Below are 13 crystals of three elements. The columns give their volume per atom and basal-plane lattice thermal conductivity at 300 K. These values come from PET-MAD-S 1.6+D3(BJ) calculations in UPET. Unlike the other values, the mean atomic mass is not computed. It comes from the formula alone.

| crystal | structure | mean atomic mass (u) | volume per atom (Å³) | basal-plane lattice thermal conductivity at 300 K (W/(m K)) |
|---|---|---|---|---|
| Cd3Te2Se | I-4m2 | 111.90 | 32.427 | 4 |
| Cd3Te2S | I-4m2 | 104.08 | 31.106 | 3 |
| Mg2Cd3Te5 | R3m | 102.38 | 33.943 | 4 |
| Ga2HgS4 | I-4 | 66.90 | 22.370 | 3 |
| Mg3Te2S | I-4m2 | 60.03 | 29.065 | 12 |
| Rb2PdCl4 | P4/mmm | 59.88 | 31.267 | 1 |
| Ga3In2P5 | I-4m2 | 59.37 | 21.998 | 50 |
| Ga2CdS4 | I-4 | 54.30 | 22.326 | 7 |
| ZnGa2S4 | I-4 | 47.58 | 20.522 | 13 |
| Al2InP3 | P3m1 | 43.62 | 21.871 | 42 |
| ZrSiO4 | I4_1/amd | 30.55 | 10.872 | 21 |
| MgZnO2 | P4/mmm | 30.42 | 9.394 | 21 |
| MgCO3 | R-3c | 16.86 | 9.180 | 18 |

Of all crystals here, Ga3In2P5 has the highest basal-plane lattice thermal conductivity at 300 K. Its value is 50 W/(m K). The lowest basal-plane lattice thermal conductivity at 300 K is that of Rb2PdCl4, at 1 W/(m K). The volume per atom mostly falls as the basal-plane lattice thermal conductivity at 300 K grows. A few crystals may break this pattern.

Ga3In2P5 and MgCO3 go against this tendency. Ga3In2P5 has the higher basal-plane lattice thermal conductivity at 300 K, 50 W/(m K) against 18 W/(m K). Yet its volume per atom is larger, 21.998 Å³ against 9.180 Å³. 4 crystals contain cadmium. Their mean basal-plane lattice thermal conductivity at 300 K is 4 W/(m K). The mean for the others is 20 W/(m K).